Using the unnamed code at the PBEsol level, we obtained the elastic constant C33, minimum direct gap and Debye temperature of 16 crystals that contain indium, as listed below.

```
crystal     structure  C33 (GPa)  minimum direct gap (eV)  elastic Debye temperature (K)
YSc2InN4        I-4m2        344                     0.68                          659.8
Y3Sc2InN6        P3m1        355                     1.04                          625.4
Ga2InN3         P-3m1        447                     1.28                          595.2
Ga2InN3         I-4m2        236                     0.65                          506.7
YAlIn2O6           R3        196                     2.73                          499.4
Lu3InN4        I4/mmm        336                     0.59                          477.1
Ga3In2N5          R3m        337                     0.18                          475.7
YInCO          P6_3mc        220                     1.14                          449.2
AlIn5N6          P31m        249                     0.26                          421.3
AlGa4InP6          R3        174                     1.23                          407.9
Ga5InP6          P3m1        179                     0.84                          397.9
AlGa2In3P6       P3m1        157                     0.63                          351.2
GaInP2          P-4m2        113                     0.90                          350.0
GaInAsP           R3m        135                     0.31                          302.7
In3AsP2         P-4m2         89                     0.22                          273.1
MgInAsSe          R3m         83                     0.53                          234.6
```

There is a clear tendency for the elastic constant C33 to be higher in crystals whose Debye temperature is higher. One departure from this trend involves Ga2InN3 (I-4m2) and Ga3In2N5: although the Debye temperature of Ga2InN3 (I-4m2) is higher (506.7 K versus 475.7 K), its elastic constant C33, 236 GPa, is lower than that of Ga3In2N5, 337 GPa.